All formation energy, density, volume per atom and density of states near the Fermi level values in the following table come from rev-vdW-DF2 calculations in VASP 6.6.1. The table covers 14 crystals that contain tantalum.

```
crystal     structure  formation energy (eV/atom)  density (g/cm³)  volume per atom (Å³)  DOS within 0.2 eV of the Fermi level (states/eV per atom)
Ta5V             Cmmm                        0.04            15.35                  17.2                                                        1.5
Ta5Mo            Cmmm                       -0.05            15.82                  17.5                                                        1.1
TaAlSe4         P-6m2                       -0.59             6.56                  22.1                                                        0.9
TaSnTe4         P-6m2                       -0.11             7.67                  29.2                                                        0.8
TaInSe4         P-6m2                       -0.41             7.12                  23.8                                                        0.8
TaReSe2S2        P3m1                       -0.64             8.27                  19.7                                                        0.8
TaGe2AsTe5       P3m1                       -0.03             7.07                  27.1                                                        0.6
Ta2Mo3           C2/m                       -0.10            13.13                  16.4                                                        0.6
TaWSe4           P2/m                       -0.54             8.91                  21.1                                                        0.5
HfTaNbSe6        P3m1                       -0.97             7.55                  22.6                                                        0.5
TaWO4           P-6m2                       -2.24             9.88                  12.0                                                        0.5
TaRuTe4          P2/m                       -0.19             8.37                  26.2                                                        0.5
TaSnSe4          P2/m                       -0.54             6.82                  25.0                                                        0.4
TaReSe4          P2/m                       -0.45             9.04                  20.9                                                        0.3
```

In most cases, the crystals whose density is higher are those whose volume per atom is smaller. Among the exceptions I count TaSnTe4 and TaAlSe4. Here the crystal with the higher density, TaSnTe4 (7.67 g/cm³ against 6.56 g/cm³), has the larger volume per atom (29.2 Å³ against 22.1 Å³).

TaSnTe4 is denser than TaAlSe4 even though its volume per atom is larger. The reason is that its atoms are heavier on average: 135.01 u against 87.30 u. Since density is the mean atomic mass divided by the volume per atom, this explains it fully. The same happens with Ta5Mo and TaWO4. Although the density of Ta5Mo is higher than that of TaWO4 (15.82 g/cm³ and 9.88 g/cm³), the volume per atom of Ta5Mo is larger: 17.5 Å³ compared with 12.0 Å³. Although Ta5Mo has the larger volume per atom, it is the denser of the two. Its mean atomic mass is 166.78 u, compared with 71.46 u for TaWO4, and that heavier mass is the whole reason. Of all entries, TaSnTe4 has the largest volume per atom, at 29.2 Å³, and TaWO4 the smallest, at 12.0 Å³.